In this exercise we work with 6 crystals of four elements, whose effective electron mass, effective hole mass and band gap were computed at the optB88-vdW level in VASP 6.6.1. Before these calculations, all structures were relaxed with a different method, rev-vdW-DF2.

```json
[
  {"crystal": "GeBi3SbTe7 (P3m1)", "electron mass (mₑ)": 0.1, "hole mass (mₑ)": 0.1, "band gap (eV)": 0.3},
  {"crystal": "HfSnSeS3 (P3m1)", "electron mass (mₑ)": 0.4, "hole mass (mₑ)": 0.3, "band gap (eV)": 0.5},
  {"crystal": "GeBi3SbS7 (P3m1)", "electron mass (mₑ)": 0.2, "hole mass (mₑ)": 0.4, "band gap (eV)": 0.6},
  {"crystal": "GePbI2Cl2 (R-3m)", "electron mass (mₑ)": 0.6, "hole mass (mₑ)": 1.6, "band gap (eV)": 1.2},
  {"crystal": "GePbI2Br2 (R-3m)", "electron mass (mₑ)": 0.4, "hole mass (mₑ)": 1.3, "band gap (eV)": 1.3},
  {"crystal": "CdSnP2S6 (R-3)", "electron mass (mₑ)": 0.5, "hole mass (mₑ)": 1.1, "band gap (eV)": 1.4}
]
```

Of all entries, GePbI2Cl2 shows the largest effective electron mass (0.6 mₑ), while GeBi3SbTe7 shows the smallest (0.1 mₑ). Next, set effective hole mass against effective electron mass. On the whole, the crystals with a larger effective hole mass are those with a larger effective electron mass. Compare GeBi3SbS7 with HfSnSeS3. With 0.4 mₑ against 0.3 mₑ, GeBi3SbS7 has the larger effective hole mass, and still its effective electron mass is smaller: 0.2 mₑ against 0.4 mₑ.